For 6 point defects in crystals that contain potassium, the density of states near the Fermi level and maximum atomic spin moment were calculated with PBEsol using VASP. The results are given below.

\begin{tabular}{lrrrr}
\hline
crystal & crystal structure & defect & DOS within 0.4 eV of the Fermi level (states/eV per atom) & max. spin moment of an atom (μB) \\
\hline
KFe2As2 & I4/mmm & Zn-doped, cell of 25 atoms & 0.68 & 1.66 \\
K2OsBr6 & Fm-3m & Cl-doped, cell of 36 atoms & 0.45 & 1.40 \\
K2TiCuS4 & P-6m2 & F-doped, cell of 32 atoms & 0.40 & 0.00 \\
KLaMoO4 & P4/nmm & Bi-doped, cell of 28 atoms & 0.28 & 0.89 \\
KLaTaFeO6 & P4mm & 16.7\% N & 0.28 & 2.72 \\
Rb2KVF6 & Fm-3m & 16.7\% O & 0.07 & 0.99 \\
\hline
\end{tabular}

The largest maximum atomic spin moment in the table belongs to KLaTaFeO6 with 16.7% N, at 2.72 μB. The smallest maximum atomic spin moment belongs to F-doped K2TiCuS4, at 0.00 μB. The maximum atomic spin moment varies without clear dependence on the density of states near the Fermi level in this table.